The following table collects the transverse speed of sound and band gap for 11 crystals that contain iodine. Every entry comes from a calculation with r2SCAN in VASP.

```
crystal            transverse speed of sound (km/s)  band gap (eV)
NaLaBiI (P4/mmm)                               1.87          0.248
CsRbPtI6 (F-43m)                               1.06          0.674
Cs2PtI6 (Fm-3m)                                1.05          0.739
K2ReI6 (Fm-3m)                                 1.10          1.254
CuI (zinc blende)                              1.69          1.679
Cs2HfI6 (Fm-3m)                                1.08          2.505
CsPbI3 (Pnma)                                  1.11          2.880
K4I3Cl (Pm-3m)                                 1.58          4.742
Li4I3Br (Pm-3m)                                1.98          4.904
K4ICl3 (Pm-3m)                                 1.97          5.216
Li2IBr (P4/mmm)                                2.08          5.243
```

There is a clear tendency here: where the band gap is larger, the transverse speed of sound is usually higher too. A departure from this is found for Cs2HfI6 and NaLaBiI. Although the band gap of Cs2HfI6 is larger (2.505 eV versus 0.248 eV), its transverse speed of sound is lower (1.08 km/s versus 1.87 km/s). Reading down the transverse speed of sound column, Li2IBr has the highest value at 2.08 km/s, and Cs2PtI6 has the lowest at 1.05 km/s.